### Mean nearest-neighbour distance and density for a set of crystals of four elements

The following table presents calculated values of the mean nearest-neighbour distance and density for 18 crystals of four elements. The calculations were performed in UPET 0.3.1 with PET-OMat-S. It should be kept in mind that the mean atomic mass follows from the formula and is therefore not an outcome of the calculations.

```
crystal      structure  mean nearest-neighbour distance (Å)  density (g/cm³)  mean atomic mass (u)
Na6InAuS4          R-3                                 2.64             3.11                  48.2
Si3GeSnC            Cm                                 2.14             4.14                  47.9
Mg2VInO6            Cc                                 1.92             4.15                  31.0
BaCeNCl3          Ima2                                 2.68             4.18                  66.3
Si5Ge3SnC3          Pm                                 2.08             4.54                  42.8
Ga2In2Sb3P         R3m                                 2.67             5.13                  95.7
BaSrTi2O6         Imm2                                 2.06             5.34                  41.7
Cd6Te4SeS           Cm                                 2.73             5.37                 108.0
NiPdRuSi6         I4mm                                 2.40             5.40                  48.3
Sr3Zr3In2C2      P-4m2                                 2.60             5.44                  79.0
CoCu2SnSe4       I-42m                                 2.43             5.55                  77.6
LaCrAsO         P4/nmm                                 2.41             6.34                  70.5
Zr2HfGeO8         Pmm2                                 2.02             6.89                  46.8
La2AlBiO6         I4/m                                 2.07             7.26                  61.0
Zr2Co2SbAs         R3m                                 2.53             7.74                  82.8
Mn2CoCuGe2       P-6m2                                 2.44             8.17                  62.9
Ta4NbCr3C4          Pm                                 2.07            11.29                  85.1
Fe3Ni5PdPt3         Pm                                 2.53            12.43                  96.1
```

A tendency can be observed for the mean atomic mass to be higher in crystals whose mean nearest-neighbour distance is larger, though not without exceptions. Compared with Ta4NbCr3C4, Na6InAuS4 has the larger mean nearest-neighbour distance (2.64 Å against 2.07 Å) and nevertheless the lower mean atomic mass (48.2 u against 85.1 u), contrary to the tendency. Of the crystals in the table, Cd6Te4SeS has the largest mean nearest-neighbour distance (2.73 Å) and Mg2VInO6 the smallest (1.92 Å). A similar mean nearest-neighbour distance, 2.08 Å for Si5Ge3SnC3 and 2.07 Å for Ta4NbCr3C4, does not imply a similar mean atomic mass: the values are 42.8 u and 85.1 u.